### Calculated values of lattice parameter b, Young's modulus, Debye temperature and Poisson's ratio across crystals of space group P1 that contain selenium

Each row of the table corresponds to one of 8 crystals of space group P1 that contain selenium and gives its lattice parameter b, Young's modulus, Debye temperature and Poisson's ratio. The values were calculated with SevenNet-l3i5 using SevenNet.

| crystal | b (Å) | Young's modulus (GPa) | elastic Debye temperature (K) | Poisson's ratio |
|---|---|---|---|---|
| Na4Mg2SeS3 | 7.9068 | 30.2 | 271 | 0.284 |
| AlGa3TeSeS2 | 7.1460 | 31.9 | 196 | 0.314 |
| Al3Ga5Te2Se2S4 | 7.1742 | 32.2 | 202 | 0.306 |
| Al3GaTeSeS2 | 7.1059 | 38.3 | 236 | 0.303 |
| Ga2CuAgTe2SeS | 6.0007 | 45.7 | 200 | 0.345 |
| ZnCu2GeTe3Se | 5.9789 | 50.0 | 203 | 0.339 |
| ZnCu2GeTe2Se2 | 5.8736 | 51.7 | 212 | 0.344 |
| ZnCu2GeTeSe3 | 5.7718 | 53.4 | 221 | 0.344 |

The lattice parameter b ranges from 5.7718 Å for ZnCu2GeTeSe3 up to 7.9068 Å for Na4Mg2SeS3. The Young's moduli and lattice parameters b in the table broadly move in opposite directions, so that a crystal with a higher Young's modulus usually has a smaller lattice parameter b. One departure from this trend is Al3Ga5Te2Se2S4: its Young's modulus of 32.2 GPa is higher than that of AlGa3TeSeS2 (31.9 GPa), yet its lattice parameter b, 7.1742 Å, is larger than the 7.1460 Å of AlGa3TeSeS2.